Mean nearest-neighbour distance, density and formation energy for crystals that contain fluorine

The table below lists the mean nearest-neighbour distance, density and formation energy of 12 crystals that contain fluorine, calculated with SevenNet-l3i5+D3(BJ) in SevenNet.

| crystal | structure | mean nearest-neighbour distance (Å) | density (g/cm³) | formation energy (eV/atom) |
|---|---|---|---|---|
| Cs2NaScF6 | Fm-3m | 2.30 | 4.246 | -3.425 |
| CaF2 | Pmc2_1 | 2.27 | 3.025 | -3.857 |
| KSrCO3F | P-6m2 | 1.84 | 2.999 | -2.512 |
| La2Y2N3F3 | Pm | 2.34 | 5.747 | -2.619 |
| RbY2AgF8 | P2_1/m | 2.30 | 4.491 | -3.427 |
| CuSbCl2F2 | Pmn2_1 | 2.15 | 4.415 | -1.284 |
| Zn2BeF6 | C222 | 1.72 | 2.501 | -2.530 |
| KCdCO3F | P-6m2 | 1.78 | 3.818 | -1.815 |
| LiLaH2F2 | R3m | 2.11 | 4.162 | -2.033 |
| AgSO3F | C2/m | 1.63 | 3.923 | -1.206 |
| La2Sc2N3F3 | Pm | 2.22 | 5.195 | -2.582 |
| ScInF6 | P-3m1 | 2.14 | 4.461 | -3.201 |

For formation energy, the extremes are AgSO3F with -1.206 eV/atom and CaF2 with -3.857 eV/atom. Across the table, mean nearest-neighbour distance and formation energy tend to move in opposite directions: where the mean nearest-neighbour distance is larger, the formation energy is mostly lower. Compared with Zn2BeF6, CuSbCl2F2 has the larger mean nearest-neighbour distance (2.15 Å against 1.72 Å), but its formation energy, -1.284 eV/atom, is higher than the -2.530 eV/atom of Zn2BeF6. Split by whether they contain oxygen, the crystals give mean values of formation energy of -1.844 eV/atom for the 3 that do and -2.773 eV/atom for those that do not.

A calculated result does not mean that a crystal can be made. Some entries here exist only on paper.